Below are the density of states near the Fermi level and maximum atomic spin moment of 9 point defects in crystals that contain iron. All values were calculated with r2SCAN using the unnamed code.

```json
[
  {"crystal": "ZrFe4P2", "crystal structure": "P4_2/mnm", "defect": "Fe vacancy, cell of 27 atoms", "DOS within 0.4 eV of the Fermi level (states/eV per atom)": 0.57, "max. spin moment of an atom (μB)": 2.617},
  {"crystal": "Fe6Si", "crystal structure": "R-3m", "defect": "middle pair of Ru dopants, cell of 28 atoms", "DOS within 0.4 eV of the Fermi level (states/eV per atom)": 0.59, "max. spin moment of an atom (μB)": 2.768},
  {"crystal": "GaFe3", "crystal structure": "P6_3/mmc", "defect": "middle pair of Ni dopants, cell of 24 atoms", "DOS within 0.4 eV of the Fermi level (states/eV per atom)": 0.57, "max. spin moment of an atom (μB)": 2.806},
  {"crystal": "FeNi", "crystal structure": "P4/mmm", "defect": "O interstitial, cell of 33 atoms", "DOS within 0.4 eV of the Fermi level (states/eV per atom)": 0.60, "max. spin moment of an atom (μB)": 2.961},
  {"crystal": "AlFeCo2", "crystal structure": "Heusler", "defect": "Cd-doped, cell of 32 atoms", "DOS within 0.4 eV of the Fermi level (states/eV per atom)": 0.47, "max. spin moment of an atom (μB)": 2.974},
  {"crystal": "FeCo", "crystal structure": "CsCl type", "defect": "6.25% Sc", "DOS within 0.4 eV of the Fermi level (states/eV per atom)": 0.39, "max. spin moment of an atom (μB)": 3.076},
  {"crystal": "FeCo2Si", "crystal structure": "Heusler", "defect": "Mn-doped, cell of 32 atoms", "DOS within 0.4 eV of the Fermi level (states/eV per atom)": 0.23, "max. spin moment of an atom (μB)": 3.083},
  {"crystal": "FeCo2Ge", "crystal structure": "Heusler", "defect": "12.5% Ni", "DOS within 0.4 eV of the Fermi level (states/eV per atom)": 0.34, "max. spin moment of an atom (μB)": 3.130},
  {"crystal": "Sr2FeCuSO3", "crystal structure": "P4/nmm", "defect": "12.5% Y", "DOS within 0.4 eV of the Fermi level (states/eV per atom)": 0.18, "max. spin moment of an atom (μB)": 3.861}
]
```

The density of states near the Fermi level is highest for the O interstitial in FeNi and lowest for Sr2FeCuSO3 with 12.5% Y, with values of 0.60 states/eV per atom and 0.18 states/eV per atom. Where the maximum atomic spin moment is larger, the density of states near the Fermi level is usually lower.

The trend does not hold for the O interstitial in FeNi compared with the Fe vacancy in ZrFe4P2. With 2.961 μB against 2.617 μB, the O interstitial in FeNi has the larger maximum atomic spin moment, but its density of states near the Fermi level of 0.60 states/eV per atom is higher than that of the Fe vacancy in ZrFe4P2, which is 0.57 states/eV per atom. The 4 crystals that contain cobalt have a mean density of states near the Fermi level of 0.36 states/eV per atom, compared with 0.50 states/eV per atom for the rest.